For 6 films with (11-20) faces that contain oxygen I calculated the electron affinity and minimum direct gap with HSEsol, running the calculations in the unnamed code. The table lists the results. All structures come from an earlier relaxation with PBE, and I used them as they were.

| crystal | crystal structure | film | electron affinity (eV) | minimum direct gap (eV) |
|---|---|---|---|---|
| LaAgO2(11-20) | P6_3/mmc | 9.6 Å | 1.4 | 3.6 |
| MgZn2O3(11-20) | P3m1 | 6.5 Å | 3.5 | 3.4 |
| AlInCu2O4(11-20) | P-3m1 | 6.2 Å | 3.9 | 1.7 |
| ZnAlInO4(11-20) | R3m | 6.6 Å | 4.1 | 3.2 |
| CoAgO2(11-20) | P6_3/mmc | 4.3 Å | 4.3 | 1.4 |
| AlInO3(11-20) | R3m | 11.5 Å | 4.5 | 3.0 |

I find the largest minimum direct gap for LaAgO2(11-20) (3.6 eV) and the smallest minimum direct gap for CoAgO2(11-20) (1.4 eV). The electron affinity and the minimum direct gap tend to run against each other: where the electron affinity is larger, the minimum direct gap is mostly smaller. Against this tendency, the minimum direct gap of ZnAlInO4(11-20) (3.2 eV) is larger than that of AlInCu2O4(11-20) (1.7 eV), although ZnAlInO4(11-20) has a larger electron affinity (4.1 eV against 3.9 eV).